### The band gap and density of crystals that contain cadmium

This table holds calculated band gap and density for 13 crystals that contain cadmium. The method was PBE+D3(BJ), run in the unnamed code. Band gaps calculated with PBE+D3(BJ) are usually smaller than measured ones. Some of these crystals exist only on paper. Calculations of this kind do not show which can be made.

| crystal | structure | band gap (eV) | density (g/cm³) |
|---|---|---|---|
| ZnCdBrCl3 | P3m1 | 3.1 | 4.17 |
| In2CdSiO4 | P-3m1 | 0.0 | 6.18 |
| CdBr2 | R-3m | 2.8 | 5.18 |
| Cd2AsCl | P3m1 | 0.0 | 4.77 |
| ZnCdSe2 | P-4m2 | 0.8 | 6.05 |
| CdSe | wurtzite | 0.6 | 5.56 |
| ZnCd3Te4 | P-43m | 0.8 | 5.76 |
| CdSe5 | Pmn2_1 | 0.4 | 4.39 |
| Sr2CdFe2Sb2O8 | I4/mmm | 0.0 | 6.15 |
| In2CdGeO4 | P-3m1 | 0.0 | 6.46 |
| CdS5 | Pmn2_1 | 1.0 | 2.72 |
| HfIn2CdO4 | P-3m1 | 0.0 | 6.86 |
| MgCd5Te6 | P3m1 | 0.9 | 5.45 |

The crystals that contain oxygen number 4. They have a mean band gap of 0.0 eV. For the rest it is 1.2 eV. The band gap tends to fall as the density rises. It is mostly smaller where the density is higher. ZnCdSe2 and Cd2AsCl break the tendency. With 6.05 g/cm³, the density of ZnCdSe2 is higher than the 4.77 g/cm³ of Cd2AsCl. Its band gap, 0.8 eV, is larger than the 0.0 eV of Cd2AsCl.